**Computed density, formation energy and volume per atom across crystals that contain lithium**

We report the density, formation energy and volume per atom of 18 crystals that contain lithium, calculated at the PET-MAD-S 1.6 level with UPET. Mean atomic masses are taken from the chemical formulas rather than from the calculations.

```
crystal             density (g/cm³)  mean atomic mass (u)  formation energy (eV/atom)  volume per atom (Å³)
LiY6In (P-6m2)                 4.69                    82                     -0.0929                 29.01
LiCu4Sb2P (P4/mmm)             5.40                    67                     -0.0312                 20.59
LiAlAg2 (Heusler)              6.66                    62                     -0.2165                 15.57
Li2MgPb (Heusler)              5.27                    61                     -0.3117                 19.35
Ca4Li2CdHg (R-3m)              3.61                    61                     -0.2759                 28.02
LiIn (R-3m)                    4.82                    61                     -0.2481                 20.98
LiZn5 (P-62m)                  6.69                    56                     -0.1501                 13.80
LiAgCl2 (Pmmn)                 3.97                    46                     -1.3530                 19.40
LiBeSb (P6_3mc)                4.52                    46                     -0.3288                 16.85
LiAgF2 (Cm)                    5.47                    38                     -2.1307                 11.60
LiZn (R-3m)                    4.17                    36                     -0.1237                 14.40
Li7AgAuN3 (R3m)                4.73                    33                     -0.3538                 11.57
BaLi4N2 (I4_1/amd)             3.10                    28                     -0.5216                 14.78
Li2SnF6 (P-31m)                4.29                    27                     -3.0054                 10.60
LiAlPCl (P6_3mc)               1.81                    25                     -0.3483                 23.04
Li6SiTe (Pmmm)                 1.63                    25                     -0.4338                 25.06
Na2LiScF6 (Fm-3m)              2.86                    21                     -3.5054                 12.31
CaLiF3 (Cmcm)                  2.74                    21                     -3.6142                 12.62
```

- The formation energy and the mean atomic mass broadly rise together: where the formation energy is higher, the mean atomic mass is mostly higher.
- An exception appears for LiZn and Li2MgPb, where LiZn has the higher formation energy (-0.1237 eV/atom against -0.3117 eV/atom) but a lower mean atomic mass (36 u against 61 u).
- On average, the formation energy is -3.0639 eV/atom for the 4 crystals that contain fluorine and -0.3421 eV/atom for the others.
- In this set, the formation energy spans -3.6142 eV/atom (CaLiF3) to -0.0312 eV/atom (LiCu4Sb2P).